The table below lists the elastic constant C44 and electronic permittivity of 9 crystals that contain copper, all of which I calculated with r2SCAN in the unnamed plane-wave code.

\begin{tabular}{lrr}
\hline
crystal & C44 (GPa) & electronic relative permittivity \\
\hline
AlCuSe2 (I-42d) & 43 & 7.0 \\
AlCuO2 (P6\_3/mmc) & 42 & 5.3 \\
GaCuO2 (R-3m) & 33 & 5.5 \\
GaCuO2 (P6\_3/mmc) & 33 & 5.5 \\
CuScO2 (P6\_3/mmc) & 21 & 5.5 \\
YCuO2 (R-3m) & 15 & 4.6 \\
LiCuIBr (P3m1) & 7 & 4.0 \\
Na3CuBr4 (P-43m) & 4 & 2.7 \\
Na3CuI4 (P-43m) & 4 & 3.0 \\
\hline
\end{tabular}

No crystal here exceeds the electronic permittivity of AlCuSe2, which is 7.0, and none falls below that of Na3CuBr4, which is 2.7. Where one crystal has a higher elastic constant C44 than another, its electronic permittivity is usually higher too. Compare AlCuO2 and CuScO2. Although the elastic constant C44 of AlCuO2 (42 GPa) is higher than that of CuScO2 (21 GPa), the electronic permittivity of AlCuO2 (5.3) is lower than that of CuScO2 (5.5).